The table lists the band gaps of 10 crystals of space group I-4, calculated with PBEsol+D3(BJ) in GPAW 26.7.0. All calculations used structures previously relaxed with PBEsol. Values of the mean atomic mass were taken from the formula of each crystal rather than from the calculations.

| crystal | band gap (eV) | mean atomic mass (u) |
|---|---|---|
| Al2AsPO8 | 4.72 | 24.0 |
| ZnGa2S4 | 2.37 | 47.6 |
| Ga2CdS4 | 2.20 | 54.3 |
| Li2GaInTe4 | 1.61 | 88.6 |
| GeSnSe4 | 1.18 | 84.5 |
| MgZnSi2As4 | 1.08 | 55.7 |
| ZnGaInTe4 | 0.96 | 108.6 |
| In2HgSe4 | 0.53 | 106.6 |
| GaCuHg2Te4 | 0.00 | 130.6 |
| Cu2ZnSnSe4 | 0.00 | 78.4 |

Grouping the crystals showed a mean band gap of 0.57 eV for the 3 that contain selenium, against 1.85 eV for all others. Crystals with a larger band gap mostly showed a lower mean atomic mass. The comparison of ZnGaInTe4 with Cu2ZnSnSe4 ran counter to this: a band gap of 0.96 eV against 0.00 eV came with a mean atomic mass of 108.6 u against 78.4 u, so the mean atomic mass of ZnGaInTe4 was higher.